# Elastic constant C44, density and elastic constant C12 for a set of crystals of space group Pm-3m

The table below lists the elastic constant C44, density and elastic constant C12 of 7 crystals of space group Pm-3m, all calculated with MACE-MPA-0 in MACE.

| crystal | C44 (GPa) | density (g/cm³) | C12 (GPa) |
|---|---|---|---|
| Ge4Se3S | 19 | 5.2 | 15.2 |
| Zr3TaC4 | 199 | 8.3 | 160.9 |
| Eu3CdO4 | 51 | 8.3 | 53.5 |
| AlCo3C | 75 | 7.0 | 116.0 |
| Ca3CO | 29 | 2.6 | 15.9 |
| Fe4C | 89 | 7.3 | 144.8 |
| Mg3InB | 11 | 3.4 | 25.2 |

A tendency can be seen for the density to be higher in crystals whose elastic constant C44 is higher. An exception to the tendency is found in Fe4C and Eu3CdO4, where the elastic constant C44 is higher for Fe4C (89 GPa versus 51 GPa) while the density of Fe4C is lower (7.3 g/cm³ versus 8.3 g/cm³).